Table of maximum gap near the Fermi level, maximum atomic spin moment and substitution energy for point defects in crystals that contain aluminium

This entry collects maximum gap near the Fermi level, maximum atomic spin moment and substitution energy of 7 point defects in crystals that contain aluminium, each obtained with PBEsol in GPAW.

```
crystal      crystal structure                                                                defect  max. gap near the Fermi level (eV)  max. spin moment of an atom (μB)  substitution energy (eV)
Al3InO6                     R3                                            Cd-doped, cell of 40 atoms                                 3.4                             0.081                       3.0
ScAl2InO6                P-3m1                                            Zn-doped, cell of 30 atoms                                 2.8                             0.081                       5.5
AlInO3                     R32                                            Cd-doped, cell of 40 atoms                                 2.3                             0.068                       2.8
Al2CdSe4                   I-4                                            Bi-doped, cell of 35 atoms                                 1.5                             0.198                       2.2
Al6Te2Se3S                   –                                     As-doped, sheet, cell of 36 atoms                                 1.3                             0.170                       1.8
AlInCdO4                   R3m  Hg-doped, +1.5% biaxial strain in the (0001) plane, cell of 28 atoms                                 0.6                             0.154                       4.4
Al2In2Sb3As               Pmm2                                            Ti-doped, cell of 32 atoms                                 0.3                             0.668                       0.7
```

As a rule, though not strictly, the maximum gap near the Fermi level falls as the maximum atomic spin moment rises in this table. Bi-doped Al2CdSe4 and Hg-doped AlInCdO4 go against this tendency: Bi-doped Al2CdSe4 has the larger maximum atomic spin moment (0.198 μB against 0.154 μB), yet its maximum gap near the Fermi level is larger (1.5 eV against 0.6 eV). Defect energies are given for neutral defects, with atoms exchanged with the pure elements.